**Table of Debye temperature, lattice parameter a and elastic constant C11 for crystals of the CsCl type**

For 9 crystals of the CsCl type, the Debye temperature, lattice parameter a and elastic constant C11 were calculated with SevenNet-l3i5 using SevenNet, and the results are collected below.

```
crystal  elastic Debye temperature (K)  a (Å)  C11 (GPa)
NiB                              290.5   2.48        370
VMn                              379.9   2.88        298
TaNb                             118.3   3.32        231
TiCu                             311.1   3.08        149
PtSn                              38.6   3.38        121
ScAg                             215.9   3.44         84
ScCd                             206.7   3.55         72
MgAg                             190.4   3.34         70
SrMg                             198.6   4.19         30
```

Of all the crystals listed, SrMg comes out with the largest lattice parameter a (4.19 Å), while NiB has the smallest (2.48 Å). In general, where the lattice parameter a is larger, the elastic constant C11 is lower, with some exceptions. ScAg and MgAg go against this: ScAg has a lattice parameter a of 3.44 Å and MgAg one of 3.34 Å, but the elastic constant C11 is 84 GPa for ScAg and 70 GPa for MgAg, so that of ScAg is higher. TaNb and MgAg have nearly the same lattice parameter a (3.32 Å and 3.34 Å) but clearly different elastic constants C11 (231 GPa and 70 GPa).